Crystals that contain germanium: band gaps

For 10 crystals that contain germanium, the band gaps were calculated with rSCAN, using VASP 6.6.1, and the results are collected in the following table. These calculations start from structures that had already been relaxed with PBEsol. Unlike the other quantities, the mean atomic mass is not calculated but derived from the chemical formula.

| crystal | structure | mean atomic mass (u) | band gap (eV) |
|---|---|---|---|
| SiGeO4 | C222_1 | 27.5 | 5.0 |
| GeO2 | P3_121 | 34.9 | 4.1 |
| Si3Ge3N8 | P-6 | 29.6 | 3.8 |
| GeSnO4 | Cmmm | 42.6 | 1.6 |
| GeSn3O8 | P2/m | 46.4 | 1.5 |
| Si2GeSn | R3m | 61.9 | 0.2 |
| Si3Ge2PbC2 | P3m1 | 57.6 | 0.0 |
| TaVSi2Ge2 | Cm | 72.2 | 0.0 |
| Pd2Pt2Si3Ge | Pm | 95.0 | 0.0 |
| ZrSiGe2 | P3m1 | 66.1 | 0.0 |

The 4 crystals that contain oxygen have a mean band gap of 3.0 eV, compared with 0.7 eV for the remainder. The band gap and the mean atomic mass move in opposite directions in most cases, though not in every pair of crystals. GeO2 departs from this trend. Its band gap is larger than that of Si3Ge3N8 (4.1 eV against 3.8 eV), yet its mean atomic mass is higher (34.9 u against 29.6 u).